The table lists the volume per atom and density of 18 crystals that contain niobium, calculated with CHGNet 0.3.0 in the chgnet package.

| crystal | volume per atom (Å³) | density (g/cm³) |
|---|---|---|
| NbPb2BiO6 (Amm2) | 18.49 | 7.29 |
| Nb3Ir (Pm-3n) | 17.38 | 11.25 |
| Nb2Mo5 (Fmmm) | 16.52 | 9.56 |
| HfNbPb2O6 (P4/mmm) | 14.12 | 9.20 |
| NbAl4Ru5 (P4/m) | 14.05 | 8.35 |
| Nb3AlC2 (P6_3/mmc) | 13.68 | 6.67 |
| NbC (P6_3/mmc) | 13.48 | 6.46 |
| KNbO3 (cubic perovskite) | 13.36 | 4.47 |
| NbMnP (Pnma) | 13.16 | 7.52 |
| NbGaO4 (C2/m) | 13.03 | 4.81 |
| SrCaNbFeO6 (F-43m) | 12.79 | 4.83 |
| ZrTi2NbO8 (C2/m) | 11.78 | 4.79 |
| HfNbCN (R3m) | 11.65 | 10.59 |
| TaNb4VN6 (P-6) | 11.32 | 8.40 |
| TaNbN2 (C2/m) | 10.96 | 11.43 |
| Hf2TiNbO8 (P-42m) | 10.92 | 7.93 |
| NbN (NiAs type) | 10.86 | 8.18 |
| HfNbO4 (R-3m) | 10.81 | 8.58 |

No clear relation between the volume per atom and the density appeared in this table. The relation used was density = mean atomic mass / volume per atom, with mass in u and volume in Å³, and a factor of 1.6605 for conversion to g/cm³. For the 4 entries that contain nitrogen, the mean volume per atom came to 11.20 Å³. For the others it came to 13.83 Å³.